The table lists the longitudinal speed of sound and mean nearest-neighbour distance of 12 crystals that contain magnesium, calculated with PET-OMAD-S in UPET. Unlike the other columns, the mean atomic mass follows directly from the formula.

| crystal | longitudinal speed of sound (km/s) | mean atomic mass (u) | mean nearest-neighbour distance (Å) |
|---|---|---|---|
| Mg3Zn4HgS8 (R3m) | 4.96 | 49.47 | 2.355 |
| Mg2TeS (Cm) | 4.40 | 52.07 | 2.541 |
| MgZn8CdSe10 (Pm) | 4.20 | 72.47 | 2.451 |
| Mg3Ag5 (C222) | 3.96 | 76.53 | 2.826 |
| MgCd2Te2S (I-4m2) | 3.51 | 89.40 | 2.668 |
| MgSnAs2 (I-42d) | 4.15 | 73.21 | 2.616 |
| Lu2Mg3Sc (P-3m1) | 3.79 | 77.97 | 3.133 |
| MgPb2S3 (Immm) | 3.96 | 89.15 | 2.732 |
| Mg6SeS5 (P-62m) | 6.56 | 32.09 | 2.585 |
| MgSc2AlAg4 (P4/mmm) | 4.36 | 71.58 | 2.838 |
| MgPb2TeSe2 (Immm) | 3.37 | 120.71 | 2.924 |
| Ca2Mg4Bi3Sb (P3m1) | 3.63 | 92.61 | 2.966 |

The highest longitudinal speed of sound in the table belongs to Mg6SeS5, at 6.56 km/s. The lowest longitudinal speed of sound belongs to MgPb2TeSe2, at 3.37 km/s. In most cases, a higher longitudinal speed of sound goes with a lower mean atomic mass. The tendency does not hold for MgPb2S3 and Lu2Mg3Sc. The longitudinal speed of sound of MgPb2S3 is higher, 3.96 km/s against 3.79 km/s, but its mean atomic mass, 89.15 u, is higher than that of Lu2Mg3Sc, 77.97 u. For the 5 crystals that contain sulfur, the mean longitudinal speed of sound is 4.68 km/s. For the remaining crystals it is 3.92 km/s.